The table lists the mean nearest-neighbour distance, density of states near the Fermi level, work function and surface energy of 8 films with (11-20) faces that contain carbon, calculated with PBEsol in VASP.

```
crystal	crystal structure	film	mean nearest-neighbour distance (Å)	DOS within 0.2 eV of the Fermi level (states/eV per atom)	work function (eV)	surface energy (J/m²)
HfNbCN(11-20)	P3m1	9.3 Å	2.1376	0.536	3.871	3.410
NbC(11-20)	P6_3/mmc	6.2 Å	2.1193	0.447	3.953	3.295
Ti4CN3(11-20)	R-3m	6.0 Å	2.0023	0.499	3.615	3.238
ZrVC2(11-20)	R-3m	4.7 Å	2.0659	0.523	3.882	3.225
HfTiC(11-20)	R3m	7.9 Å	2.0974	0.889	3.169	3.016
Nb2CS(11-20)	P6_3/mmc	4.9 Å	2.2228	0.495	3.943	2.098
NbSiC2(11-20)	P6_3mc	4.8 Å	1.8776	0.241	4.080	1.847
La2CCl(11-20)	R-3m	7.6 Å	2.5490	0.729	2.442	1.007
```

- In the table, the largest work function belongs to NbSiC2(11-20) (4.080 eV) and the smallest work function to La2CCl(11-20) (2.442 eV).
- Crystals with a larger work function tend to have a lower density of states near the Fermi level.
- A counterexample is HfNbCN(11-20), whose work function of 3.871 eV is larger than the 3.615 eV of Ti4CN3(11-20), while its density of states near the Fermi level, 0.536 states/eV per atom, is higher than the 0.499 states/eV per atom found for Ti4CN3(11-20).